## Calculated values of density of states near the Fermi level, degree of spin polarisation near the Fermi level and net spin moment per atom for crystals that contain iron

Calculations with LDA in SIESTA gave the density of states near the Fermi level, degree of spin polarisation near the Fermi level and net spin moment per atom of 14 crystals that contain iron, which are listed in the table. Structure relaxation had been done earlier with r2SCAN. Unlike the other columns, the mean atomic mass came from the formula rather than from the calculations.

```json
[
  {"crystal": "FeHO2", "structure": "Pmn2_1", "mean atomic mass (u)": 22, "DOS within 0.2 eV of the Fermi level (states/eV per atom)": 1.064, "degree of spin polarisation (%)": 52.4, "net moment per atom (μB)": 0.8},
  {"crystal": "Mg2FeBr6", "structure": "Fm-3m", "mean atomic mass (u)": 65, "DOS within 0.2 eV of the Fermi level (states/eV per atom)": 0.818, "degree of spin polarisation (%)": 24.6, "net moment per atom (μB)": 0.4},
  {"crystal": "MnFe3", "structure": "Cu3Au type", "mean atomic mass (u)": 56, "DOS within 0.2 eV of the Fermi level (states/eV per atom)": 1.731, "degree of spin polarisation (%)": 15.8, "net moment per atom (μB)": 2.6},
  {"crystal": "HfFe2PbO6", "structure": "R32", "mean atomic mass (u)": 59, "DOS within 0.2 eV of the Fermi level (states/eV per atom)": 0.625, "degree of spin polarisation (%)": 42.9, "net moment per atom (μB)": 0.7},
  {"crystal": "Ba2TaFeO6", "structure": "P4/mmm", "mean atomic mass (u)": 61, "DOS within 0.2 eV of the Fermi level (states/eV per atom)": 0.245, "degree of spin polarisation (%)": 50.0, "net moment per atom (μB)": 0.4},
  {"crystal": "Ba2NbFeO6", "structure": "P4/mmm", "mean atomic mass (u)": 52, "DOS within 0.2 eV of the Fermi level (states/eV per atom)": 0.262, "degree of spin polarisation (%)": 42.9, "net moment per atom (μB)": 0.4},
  {"crystal": "BaHfFe2O6", "structure": "R32", "mean atomic mass (u)": 52, "DOS within 0.2 eV of the Fermi level (states/eV per atom)": 0.538, "degree of spin polarisation (%)": 47.2, "net moment per atom (μB)": 0.7},
  {"crystal": "Ca2TaFeO6", "structure": "P4/mmm", "mean atomic mass (u)": 41, "DOS within 0.2 eV of the Fermi level (states/eV per atom)": 0.279, "degree of spin polarisation (%)": 49.3, "net moment per atom (μB)": 0.3},
  {"crystal": "Fe5Ni2Pd2Pt", "structure": "P4mm", "mean atomic mass (u)": 80, "DOS within 0.2 eV of the Fermi level (states/eV per atom)": 0.807, "degree of spin polarisation (%)": 59.3, "net moment per atom (μB)": 1.6},
  {"crystal": "FeRuBi2O6", "structure": "C2/m", "mean atomic mass (u)": 67, "DOS within 0.2 eV of the Fermi level (states/eV per atom)": 0.711, "degree of spin polarisation (%)": 36.5, "net moment per atom (μB)": 0.5},
  {"crystal": "TaFePb2O6", "structure": "P4/mmm", "mean atomic mass (u)": 75, "DOS within 0.2 eV of the Fermi level (states/eV per atom)": 0.312, "degree of spin polarisation (%)": 48.8, "net moment per atom (μB)": 0.4},
  {"crystal": "FeCo3Ni", "structure": "R3m", "mean atomic mass (u)": 58, "DOS within 0.2 eV of the Fermi level (states/eV per atom)": 1.236, "degree of spin polarisation (%)": 64.6, "net moment per atom (μB)": 1.6},
  {"crystal": "MnFeCo2Ni4", "structure": "Pmm2", "mean atomic mass (u)": 58, "DOS within 0.2 eV of the Fermi level (states/eV per atom)": 1.098, "degree of spin polarisation (%)": 10.5, "net moment per atom (μB)": 1.4},
  {"crystal": "CaFeSbF", "structure": "P4/nmm", "mean atomic mass (u)": 59, "DOS within 0.2 eV of the Fermi level (states/eV per atom)": 0.302, "degree of spin polarisation (%)": 25.9, "net moment per atom (μB)": 0.6}
]
```

Across the table, the net spin moment per atom ranged from 0.3 μB for Ca2TaFeO6 to 2.6 μB for MnFe3. The net spin moment per atom mostly rose with the density of states near the Fermi level across the table.

Mg2FeBr6 and BaHfFe2O6 went against this tendency. Mg2FeBr6 had the higher density of states near the Fermi level (0.818 states/eV per atom against 0.538 states/eV per atom), yet its net spin moment per atom (0.4 μB) was smaller than that of BaHfFe2O6 (0.7 μB). For Mg2FeBr6 the density of states near the Fermi level was 0.818 states/eV per atom and the net spin moment per atom 0.4 μB. For Fe5Ni2Pd2Pt the density of states near the Fermi level was close, at 0.807 states/eV per atom, but the net spin moment per atom was 1.6 μB. For the 8 entries that contain oxygen, the mean net spin moment per atom came to 0.5 μB. For the others it came to 1.4 μB.